Here 18 crystals of space group P3m1 that contain phosphorus are set side by side by their volume per atom and formation energy. Every value was computed with PBEsol using VASP 6.6.1.

```
crystal	volume per atom (Å³)	formation energy (eV/atom)
ScTaP2	16.851	-1.135
Al5BP2N4	12.099	-0.962
Al4In2PN5	13.453	-0.723
K10Au2AsP3	32.125	-0.384
AlGa3As2P2	21.436	-0.383
RbAu3PBr	28.216	-0.289
In4AsP3	26.052	-0.192
Al2In4P3N3	18.384	-0.167
Ga3Sb2P	25.650	-0.146
In4B4As3PN4	14.508	-0.122
NaPTeSe	30.948	-0.090
AlIn7Sb5P3	30.280	-0.076
Al4Tl4SbAs3P4	25.500	-0.051
In6PN5	16.878	0.021
AlSb2AsP2	27.913	0.062
InAu2As2P	23.909	0.174
In3BSbP3	23.693	0.232
AlB2Sb2P	18.015	0.243
```

The volume per atom and the formation energy show no clear connection in this table. The highest formation energy in the table belongs to AlB2Sb2P, at 0.243 eV/atom, while ScTaP2 sits at the other end with -1.135 eV/atom. Although ScTaP2 and In6PN5 share almost the same volume per atom, namely 16.851 Å³ and 16.878 Å³, they differ markedly in formation energy, with -1.135 eV/atom and 0.021 eV/atom.

Calculations like these do not establish that every crystal listed can be made, and some exist only as theoretical proposals.